**Crystals of space group I-4 that contain selenium: lattice parameter a and band gap**

Calculations with HSE06, performed in the unnamed code, provide the lattice parameter a and band gap of the 15 crystals of space group I-4 that contain selenium gathered in the following table.

\begin{tabular}{lrr}
\hline
crystal & a (Å) & band gap (eV) \\
\hline
In2CuAgSe4 & 5.98 & 0.8 \\
Cu2ZnSnSe4 & 5.74 & 0.9 \\
TlCu2BSe4 & 5.57 & 1.0 \\
Ga2CuAgSe4 & 5.82 & 1.3 \\
MgAg2GeSe4 & 6.04 & 1.6 \\
InCu2BSe4 & 5.55 & 1.8 \\
AlGaCu2Se4 & 5.64 & 1.8 \\
MgCuAgSiSe4 & 5.77 & 1.8 \\
GaAg2BSe4 & 5.88 & 1.9 \\
GaCu2BSe4 & 5.48 & 2.1 \\
CaMgGaAgSe4 & 6.23 & 2.4 \\
GeSnSe4 & 6.13 & 2.5 \\
AlCu2BSe4 & 5.46 & 2.6 \\
LiAgB2Se4 & 5.71 & 2.8 \\
LiAl2AgSe4 & 5.94 & 3.1 \\
\hline
\end{tabular}

For these crystals, the band gap and the lattice parameter a appear to vary independently of one another. Among these crystals, CaMgGaAgSe4 has the largest lattice parameter a, at 6.23 Å, while AlCu2BSe4 has the smallest, at 5.46 Å. The 9 crystals that contain copper have a mean lattice parameter a of 5.67 Å, compared with 5.99 Å for the rest. A consistent rise in lattice parameter a appears down the group in the series AlCu2BSe4 5.46 Å, GaCu2BSe4 5.48 Å, InCu2BSe4 5.55 Å, TlCu2BSe4 5.57 Å.